# Computed work function and density of states near the Fermi level of films that contain copper

I ran PBE calculations in VASP 6.6.1 for 14 films that contain copper, and the table gives their work function and density of states near the Fermi level.

```json
[
  {"crystal": "Sr2CuBr2O2(100)", "crystal structure": "I4/mmm", "film": "8.0 Å", "work function (eV)": 5.295, "DOS within 0.2 eV of the Fermi level (states/eV per atom)": 0.383},
  {"crystal": "SrCu2Sb2(100)", "crystal structure": "P4/nmm", "film": "9.2 Å", "work function (eV)": 4.017, "DOS within 0.2 eV of the Fermi level (states/eV per atom)": 0.407},
  {"crystal": "ZnCu2(100)", "crystal structure": "C2/m", "film": "15.7 Å", "work function (eV)": 4.225, "DOS within 0.2 eV of the Fermi level (states/eV per atom)": 0.319},
  {"crystal": "CuAgAu2Sn2(100)", "crystal structure": "Immm", "film": "4.1 Å", "work function (eV)": 4.063, "DOS within 0.2 eV of the Fermi level (states/eV per atom)": 0.345},
  {"crystal": "NiCuIrRu(110)", "crystal structure": "Pmm2", "film": "6.5 Å", "work function (eV)": 5.048, "DOS within 0.2 eV of the Fermi level (states/eV per atom)": 1.244},
  {"crystal": "Cu2As(100)", "crystal structure": "P4/nmm", "film": "9.6 Å", "work function (eV)": 4.772, "DOS within 0.2 eV of the Fermi level (states/eV per atom)": 0.326},
  {"crystal": "NiCu2(100)", "crystal structure": "C2/m", "film": "7.6 Å", "work function (eV)": 4.359, "DOS within 0.2 eV of the Fermi level (states/eV per atom)": 1.038},
  {"crystal": "ScCu3(100)", "crystal structure": "I4/mmm", "film": "7.9 Å", "work function (eV)": 3.839, "DOS within 0.2 eV of the Fermi level (states/eV per atom)": 0.618},
  {"crystal": "In3Cu5O4(100)", "crystal structure": "P2", "film": "9.0 Å", "work function (eV)": 3.688, "DOS within 0.2 eV of the Fermi level (states/eV per atom)": 0.073},
  {"crystal": "CoNiCuSn(010)", "crystal structure": "P2_1/m", "film": "4.3 Å", "work function (eV)": 4.454, "DOS within 0.2 eV of the Fermi level (states/eV per atom)": 1.001},
  {"crystal": "CuAuSn4Bi4(100)", "crystal structure": "C2", "film": "9.9 Å", "work function (eV)": 3.813, "DOS within 0.2 eV of the Fermi level (states/eV per atom)": 0.393},
  {"crystal": "CuAuSn2(010)", "crystal structure": "–", "film": "11 Å, Sn at the surface", "work function (eV)": 4.419, "DOS within 0.2 eV of the Fermi level (states/eV per atom)": 0.535},
  {"crystal": "Fe2CuAuBi2(001)", "crystal structure": "P-4m2", "film": "7.6 Å", "work function (eV)": 3.825, "DOS within 0.2 eV of the Fermi level (states/eV per atom)": 1.064},
  {"crystal": "Cu2Pt(11-20)", "crystal structure": "P-3m1", "film": "6.7 Å", "work function (eV)": 4.707, "DOS within 0.2 eV of the Fermi level (states/eV per atom)": 0.633}
]
```

Of the crystals in the table, Sr2CuBr2O2(100) has the largest work function, at 5.295 eV, and In3Cu5O4(100) has the smallest work function, at 3.688 eV. Knowing the work function of a crystal in this set says little about its density of states near the Fermi level. CuAuSn4Bi4(100) and Fe2CuAuBi2(001) have nearly the same work function (3.813 eV and 3.825 eV) but clearly different values of the density of states near the Fermi level (0.393 states/eV per atom and 1.064 states/eV per atom).